# Crystals of space group I4/mcm, calculated product of resistivity and mean free path and maximum zone-centre phonon frequency without LO shift

Below are product of resistivity and mean free path and maximum zone-centre phonon frequency without LO shift of 9 crystals of space group I4/mcm. We calculated them with VASP 6.6.1 at the PBEsol level.

| crystal | resistivity × mean free path (×10⁻¹⁶ Ω m²) | max. phonon at Γ, no LO shift (cm⁻¹) |
|---|---|---|
| CoMo2 | 8.3 | 333 |
| In2Ag | 9.3 | 173 |
| Na2Zn | 15.2 | 232 |
| Zr2Ga | 12.0 | 236 |
| Zr2Ni | 11.5 | 225 |
| CuIr2 | 8.3 | 461 |
| MgSb2 | 13.2 | 270 |
| Ta2Si | 18.2 | 438 |
| Hf2Si | 18.8 | 355 |

We see no clear pattern between product of resistivity and mean free path and maximum zone-centre phonon frequency without LO shift in this set.